### Crystals that contain selenium: minimum direct gaps

We calculated the minimum direct gaps of 16 crystals that contain selenium with rSCAN, using GPAW. The results are shown in the table below. These calculations did not relax the structures themselves. The structures had already been relaxed with PBEsol. The mean atomic mass is not a result of the calculations. It follows directly from the chemical formula.

```
crystal     structure  minimum direct gap (eV)  mean atomic mass (u)
Na3CaYSe4       P-43m                    3.259                 57.09
Be4TeSe3        P-43m                    2.421                 50.07
NaScSe2          R-3m                    2.287                 56.47
Zn4SeS3          P3m1                    2.248                 54.58
ZnAl2Se4       spinel                    2.156                 62.18
Zn3SeS2          P3m1                    2.153                 56.54
Al4TeSeS2          Pm                    1.935                 47.33
Ga4TeSeS2          Pm                    1.843                 68.70
In4TeSeS2          Pm                    1.500                 91.25
Zn2CdSe3         P3m1                    1.323                 80.01
Sn4SeS7           R3m                    1.214                 64.85
ZnBe3SeO3          Pm                    0.812                 27.42
MgHg2SeS2       I-4m2                    0.701                 94.76
ZrHf2TiSe8      I-42m                    0.572                 93.99
BeHg2SeS2       I-4m2                    0.560                 92.21
ZnHgSe2          P3m1                    0.218                105.98
```

Among these crystals, the minimum direct gap is largest for Na3CaYSe4, where it reaches 3.259 eV. It is smallest for ZnHgSe2, at 0.218 eV. As a rule, crystals with a larger minimum direct gap have a lower mean atomic mass, though the rule does not hold in every case. One exception is given by ZnAl2Se4 and ZnBe3SeO3, with values of minimum direct gap of 2.156 eV and 0.812 eV and values of mean atomic mass of 62.18 u and 27.42 u. Here the crystal with the larger minimum direct gap, ZnAl2Se4, has the higher mean atomic mass. The 3 crystals that contain mercury have a mean minimum direct gap of 0.493 eV, while the rest have a mean of 1.825 eV. A simple series shows a clear trend. In Al4TeSeS2 1.935 eV, Ga4TeSeS2 1.843 eV, In4TeSeS2 1.500 eV, one element is replaced by the next one down its group, and each replacement lowers the minimum direct gap.